Here are band gaps for 6 crystals of space group I4_1/amd that contain oxygen. None of these are measured. They were calculated with TPSS in VASP. Geometry: relaxed with PBEsol before the calculations shown here. Note on the mass column: it is taken from the formula, not from the calculations.

| crystal | band gap (eV) | mean atomic mass (u) |
|---|---|---|
| SiO2 | 6.3 | 20 |
| MgCrO4 | 2.0 | 23 |
| TiO2 | 2.2 | 27 |
| MgMoO4 | 3.8 | 31 |
| NbO2 | 0.0 | 42 |
| MgWO4 | 4.5 | 45 |

SiO2 has the largest band gap, at 6.3 eV. NbO2 has the smallest, at 0.0 eV. Band gap does not tell us much about mean atomic mass here. There is no clear pattern.